A table of formation energy, volume per atom and density for crystals of space group P-6

We calculated the formation energy, volume per atom and density for 8 crystals of space group P-6, using r2SCAN+SOC in the unnamed code, and collected the results in the table that follows. The mean atomic mass isn't a result of the calculations. It follows directly from the formula.

| crystal | formation energy (eV/atom) | volume per atom (Å³) | mean atomic mass (u) | density (g/cm³) |
|---|---|---|---|---|
| TiTaVN3 | -1.33 | 10.383 | 53.6 | 8.58 |
| ZrTaVN3 | -1.28 | 11.040 | 60.9 | 9.15 |
| TaNbVN3 | -1.24 | 10.648 | 61.1 | 9.53 |
| TaVN2 | -1.27 | 10.446 | 65.0 | 10.33 |
| TaNbN2 | -1.35 | 11.389 | 75.5 | 11.00 |
| TaMoN2 | -0.87 | 11.114 | 76.2 | 11.39 |
| HfTaVN3 | -1.27 | 10.964 | 75.4 | 11.42 |
| TaWN2 | -0.76 | 11.159 | 98.2 | 14.61 |

Of all the crystals here, the volume per atom is largest for TaNbN2 (11.389 Å³) and smallest for TiTaVN3 (10.383 Å³). Looking across the table, a higher mean atomic mass tends to come with a larger volume per atom.

The tendency does not hold for every pair. TaVN2 has the higher mean atomic mass (65.0 u against 60.9 u for ZrTaVN3), yet its volume per atom of 10.446 Å³ is smaller than that of ZrTaVN3, at 11.040 Å³. Of the crystals here, 5 contain vanadium. Their mean volume per atom is 10.696 Å³, against 11.221 Å³ for the others. The series TiTaVN3 10.383 Å³, ZrTaVN3 11.040 Å³, HfTaVN3 10.964 Å³ swaps a single element for the next one down its group, yet the volume per atom follows no steady direction.